The table below lists the electron affinity, minimum direct gap, energy above the bulk and ionisation energy of 18 sheets that contain sulfur, all calculated with r2SCAN+rVV10 in the unnamed plane-wave code.

\begin{tabular}{lrrrrr}
\hline
crystal & form & electron affinity (eV) & minimum direct gap (eV) & energy above the bulk (J/m²) & ionisation energy (eV) \\
\hline
MoS2 & single layer & 4.397 & 1.81 & 0.4 & 6.163 \\
In2SeS & 2 layers & 4.463 & 1.69 & 0.2 & 6.125 \\
Ga3SeS2 & single layer & 3.543 & 2.84 & 0.2 & 6.282 \\
Sn3Se3S & 2 layers & 4.639 & 0.44 & 0.5 & 4.945 \\
WS2 & single layer & 3.983 & 1.97 & 0.4 & 5.957 \\
HfSn3S8 & 3 layers & 5.839 & 1.29 & 0.3 & 7.002 \\
HfS2 & 4 layers & 5.177 & 2.23 & 0.3 & 6.674 \\
Pt2Sn3S10 & single layer & 4.689 & 2.04 & 0.3 & 6.688 \\
Nb2S5 & single layer & 5.790 & 1.07 & 0.2 & 6.858 \\
AgBP2S6 & 3 layers & 4.500 & 1.39 & 0.2 & 5.888 \\
HgSO4 & 2 layers & 4.947 & 2.69 & 0.8 & 7.354 \\
Zr3SnS8 & 3 layers & 6.577 & 0.32 & 0.3 & 6.864 \\
Bi4Sb2Te8S & 2 layers & 4.497 & 0.71 & 0.3 & 5.193 \\
TiSnS4 & 2 layers & 6.481 & 0.98 & 0.3 & 6.751 \\
MoSeS & 2 layers & 4.287 & 1.57 & 0.4 & 5.521 \\
SnS & single layer & 3.051 & 1.93 & 0.5 & 4.945 \\
SnS2 & 2 layers & 5.194 & 2.13 & 0.3 & 7.093 \\
ZrSnS4 & 2 layers & 6.374 & 1.23 & 0.3 & 6.936 \\
\hline
\end{tabular}

- A larger electron affinity usually goes together with a higher ionisation energy in this table.
- The comparison of Sn3Se3S with Ga3SeS2 runs against this pattern. Although Sn3Se3S has a larger electron affinity (4.639 eV versus 3.543 eV), its ionisation energy of 4.945 eV is lower than that of Ga3SeS2 (6.282 eV).
- The electron affinity ranges from 3.051 eV for SnS to 6.577 eV for Zr3SnS8.
- The 4 crystals that contain selenium have a mean electron affinity of 4.233 eV, compared with 5.107 eV for the others.
- Little separates Sn3Se3S and Pt2Sn3S10 in electron affinity (4.639 eV and 4.689 eV), but their ionisation energy clearly differs, at 4.945 eV and 6.688 eV respectively.